Calculated electron mean free path at 300 K, density of states near the Fermi level and product of resistivity and mean free path of crystals of space group Cmcm

Here we compare 16 crystals of space group Cmcm in terms of their electron mean free path at 300 K, density of states near the Fermi level and product of resistivity and mean free path. The values were computed with PBEsol, using the unnamed plane-wave code.

| crystal | electron mean free path at 300 K (nm) | DOS within 0.2 eV of the Fermi level (states/eV per atom) | resistivity × mean free path (×10⁻¹⁶ Ω m²) |
|---|---|---|---|
| Ni2W | 11 | 0.447 | 15.959 |
| TiB | 7 | 0.532 | 9.707 |
| YGe | 8 | 0.492 | 17.837 |
| NbP | 5 | 0.548 | 11.975 |
| YSi | 8 | 0.533 | 17.072 |
| Ag2Au | 34 | 0.287 | 9.403 |
| ZrSi2 | 17 | 0.230 | 24.928 |
| InAg2 | 18 | 0.271 | 10.100 |
| CaGe | 8 | 0.439 | 24.412 |
| TiNi | 7 | 0.669 | 21.451 |
| HfGe | 10 | 0.313 | 21.537 |
| TiSi2 | 14 | 0.263 | 21.250 |
| ZrSi | 20 | 0.274 | 22.844 |
| ScGe | 9 | 0.501 | 15.401 |
| AlAg2 | 16 | 0.281 | 10.156 |
| TiGe | 8 | 0.468 | 23.632 |

There is a general tendency for the electron mean free path at 300 K to be shorter where the density of states near the Fermi level is higher. Compare Ag2Au with TiSi2. Although Ag2Au has the higher density of states near the Fermi level (0.287 states/eV per atom versus 0.263 states/eV per atom), its electron mean free path at 300 K of 34 nm is longer than that of TiSi2, which is 14 nm. The pair of ScGe and CaGe also runs against the trend. The density of states near the Fermi level of ScGe is higher, at 0.501 states/eV per atom compared with 0.439 states/eV per atom for CaGe, but its electron mean free path at 300 K of 9 nm is longer than the 8 nm found for CaGe. Of the crystals in the table, TiNi has the highest density of states near the Fermi level, at 0.669 states/eV per atom, and ZrSi2 the lowest, at 0.230 states/eV per atom.